Below are density and lattice parameter c for 14 crystals of space group I-42d that contain selenium. All numbers come from our own PBEsol calculations in VASP.

\begin{tabular}{lrr}
\hline
crystal & density (g/cm³) & c (Å) \\
\hline
Cd2TeSe & 5.759 & 12.57 \\
MgCdSe2 & 4.507 & 12.06 \\
LiTlSe2 & 5.725 & 12.03 \\
Zn2TeSe & 5.590 & 11.69 \\
LiInSe2 & 4.492 & 11.68 \\
Ga2GeSe & 5.118 & 11.55 \\
SnSe2 & 5.082 & 10.80 \\
LiGaSe2 & 4.226 & 10.78 \\
Be2TeSe & 4.808 & 10.73 \\
LiAlSe2 & 3.473 & 10.70 \\
ZnBeSe2 & 4.954 & 10.66 \\
NaGaSe2 & 3.984 & 9.42 \\
SiSe2 & 4.048 & 9.08 \\
KGaSe2 & 3.905 & 8.61 \\
\hline
\end{tabular}

The table shows the lattice parameter c mostly following the density: higher density, larger lattice parameter c. Ga2GeSe and MgCdSe2 do not fit the tendency. With the higher density (5.118 g/cm³ against 4.507 g/cm³), Ga2GeSe still has the smaller lattice parameter c (11.55 Å against 12.06 Å). Among these crystals, Cd2TeSe shows the highest density (5.759 g/cm³), while LiAlSe2 shows the lowest (3.473 g/cm³).